**Band gap and effective hole mass for a set of crystals of three elements**

Below are the band gap and effective hole mass of 13 crystals of three elements. The values are results of revPBE calculations carried out with PySCF. Structural relaxation had been carried out beforehand with PBEsol. Measured band gaps are usually larger than those calculated with revPBE.

```
crystal                    band gap (eV)  hole mass (mₑ)
Cs4BrCl3 (Im-3m)                     5.4             1.2
HfPbO3 (cubic perovskite)            2.5             0.5
YNbO4 (P-4m2)                        1.7             1.4
LuNbO4 (P-4m2)                       1.3             1.4
Cs2BrCl (P4/mmm)                     5.2             1.1
Cs4Br3Cl (Im-3m)                     5.0             1.1
HfSnO3 (cubic perovskite)            1.8             0.4
InAlSb2 (P-4m2)                      0.6             0.1
Y2Se2O (Pnma)                        1.7             0.7
TiSiC2 (P-4m2)                       0.4             1.2
ScNbO4 (P-4m2)                       1.8             1.3
Si5PbN8 (F-43m)                      2.5             1.0
Al4As3P (Pm)                         1.8             0.3
```

The mean effective hole mass is 1.4 mₑ for the 3 crystals that contain niobium and 0.8 mₑ for all other crystals in the table. A clear trend of the band gap with the effective hole mass is not found for these crystals.